### Crystals that contain arsenic and their calculated minimum direct gaps

For 12 crystals that contain arsenic, the table gives the minimum direct gaps. These are calculated values, obtained with r2SCAN+D3(BJ) in GPAW 26.7.0. We did not relax the structures with the same method: that step had already been done with PBEsol. We include the mean atomic mass for reference. It comes from the chemical formula, not from the calculations.

\begin{tabular}{lrrr}
\hline
crystal & structure & minimum direct gap (eV) & mean atomic mass (u) \\
\hline
Au3AsS3 & R3c & 1.8 & 109 \\
In2AsP & P3m1 & 0.6 & 84 \\
Al2Ga2Sb3As & Fmm2 & 0.9 & 79 \\
AlGa3Sb2As2 & Pmm2 & 0.5 & 79 \\
GaInAsP & P3m1 & 0.3 & 73 \\
Ag3AsS3 & R3c & 1.7 & 71 \\
Ga2BSbAs2 & I-4m2 & 0.4 & 70 \\
Al2Ga2As3P & Amm2 & 1.6 & 56 \\
Al3SbAsP & Cm & 1.2 & 51 \\
Al8AsP7 & R3 & 1.3 & 32 \\
AlAsO4 & I-4 & 5.2 & 28 \\
B4AsN3 & P-43m & 0.8 & 20 \\
\hline
\end{tabular}

The mean atomic mass and the minimum direct gap do not appear to be related in any clear way here. The minimum direct gap ranges from 0.3 eV for GaInAsP up to 5.2 eV for AlAsO4.